For 11 crystals that contain nitrogen, the formation energy and Young's modulus were calculated with SevenNet-0 using SevenNet, and the results are collected in the table below.

\begin{tabular}{lrrr}
\hline
crystal & structure & formation energy (eV/atom) & Young's modulus (GPa) \\
\hline
HfNb5N6 & C2/m & -1.16 & 302 \\
Fe2Rh2N & P4/mmm & -0.04 & 155 \\
Al4Ga2As4PN & C222 & -0.47 & 72 \\
Y3Sc2InN6 & Cm & -1.45 & 213 \\
Ti2Mo2CN & Imm2 & -0.79 & 252 \\
GaIn6N7 & R3m & 0.00 & 133 \\
ZrMo3N4 & P-6m2 & -0.61 & 150 \\
GaIn5As2N4 & P31m & 0.12 & 65 \\
Lu3Si5N9O & Pbcm & -1.62 & 255 \\
Lu2YN3 & Immm & -1.86 & 253 \\
As3N5 & Imm2 & 0.62 & 129 \\
\hline
\end{tabular}

On balance, a higher formation energy goes with a lower Young's modulus in this set. HfNb5N6 and Lu2YN3 illustrate an exception: the formation energy of HfNb5N6 (-1.16 eV/atom) is higher than that of Lu2YN3 (-1.86 eV/atom), but the Young's modulus of HfNb5N6 (302 GPa) is higher than that of Lu2YN3 (253 GPa). The Young's modulus ranges from 65 GPa for GaIn5As2N4 up to 302 GPa for HfNb5N6. Averaged over the 3 crystals that contain arsenic, the Young's modulus is 89 GPa. For the remaining crystals the average is 214 GPa.